For 6 crystals of space group Pn-3m I calculated the minimum direct gap and lattice parameter a with HSE06, using VASP 6.6.1, and the following table sets out the results.

```
crystal,minimum direct gap (eV),a (Å)
Na2Se,2.3,6.2554
Cu2O,2.0,4.2912
Cu2Se,2.9,5.2499
Li2Se,3.7,5.4874
Cu2S,2.8,4.9668
SiC2N4,5.6,6.6355
```

If we sort the table by lattice parameter a, Cu2O comes at one end with 4.2912 Å and SiC2N4 at the other with 6.6355 Å. Where the minimum direct gap is larger, the lattice parameter a is mostly larger as well.

Not every pair fits. For Cu2Se and Na2Se the minimum direct gap is 2.9 eV and 2.3 eV, the lattice parameter a 5.2499 Å and 6.2554 Å, so Cu2Se has the smaller lattice parameter a in spite of its larger minimum direct gap. If I average the lattice parameter a over the 3 crystals that contain copper, I get 4.8360 Å. For the rest the mean is 6.1261 Å.